Results for crystals of space group P3m1: Young's modulus and minimum optical phonon frequency

The table lists the Young's modulus and minimum optical phonon frequency of 16 crystals of space group P3m1, calculated with PBEsol in the unnamed plane-wave code.

| crystal | Young's modulus (GPa) | min. optical phonon at Γ (cm⁻¹) |
|---|---|---|
| AlGaBi2 | 55.2 | 25 |
| Nb2W2CN3 | 599.6 | 106 |
| Ta3NbN2 | 334.1 | 66 |
| TaNbMo | 176.7 | 142 |
| GaB2SbAs2 | 167.8 | 65 |
| ZnCuS2 | 73.9 | 71 |
| Ta2W2CN3 | 575.9 | 96 |
| AlGaCO | 151.7 | 154 |
| Ga3InSb2As2 | 77.6 | 36 |
| ZrWN | 319.8 | 135 |
| MgCd5Se3S3 | 44.8 | 23 |
| AlGa2In3As6 | 79.0 | 29 |
| Al2CuRh | 136.0 | 92 |
| RbGaSbH | 42.9 | 72 |
| B2PN | 445.2 | 266 |
| TiCrSiC3 | 101.7 | 82 |

- Crystals with a higher minimum optical phonon frequency tend to have a higher Young's modulus as well, though not without exception.
- Compare RbGaSbH and AlGa2In3As6: the first has the higher minimum optical phonon frequency, 72 cm⁻¹ against 29 cm⁻¹, but its Young's modulus is lower, 42.9 GPa against 79.0 GPa.
- No crystal here exceeds B2PN in minimum optical phonon frequency, and none falls below MgCd5Se3S3.